# Crystals of space group I4/mmm: density of states near the Fermi level and formation energy

I calculated the density of states near the Fermi level and formation energy of 11 crystals of space group I4/mmm with PBEsol. The program used was the unnamed code. The results are collected in the table. The mean atomic mass follows from the formula alone. No calculation was needed for it.

\begin{tabular}{lrrr}
\hline
crystal & DOS within 0.2 eV of the Fermi level (states/eV per atom) & mean atomic mass (u) & formation energy (eV/atom) \\
\hline
Ge2BC2 & 0.15 & 36 & 0.908 \\
LiCd2P2 & 0.36 & 59 & -0.021 \\
ZrTi2N3 & 0.38 & 38 & -1.864 \\
NiRu2Si6 & 0.45 & 48 & -0.389 \\
HfNb3N4 & 0.46 & 64 & -1.344 \\
YRu2Ge2 & 0.55 & 87 & -0.669 \\
Ta8Au & 0.75 & 183 & -0.057 \\
LaGa2Pd2 & 0.80 & 98 & -0.797 \\
EuFe2As2 & 0.94 & 83 & -0.683 \\
AlNi7 & 1.28 & 55 & -0.215 \\
Hf8Cr & 1.50 & 164 & 0.175 \\
\hline
\end{tabular}

The density of states near the Fermi level ranges from 0.15 states/eV per atom for Ge2BC2 to 1.50 states/eV per atom for Hf8Cr. Most crystals with a higher mean atomic mass also show a higher density of states near the Fermi level. This does not have to hold for every pair. Comparing YRu2Ge2 and AlNi7 shows an exception. The mean atomic mass is higher for YRu2Ge2 (87 u) than for AlNi7 (55 u). The density of states near the Fermi level, however, is lower for YRu2Ge2 (0.55 states/eV per atom) than for AlNi7 (1.28 states/eV per atom).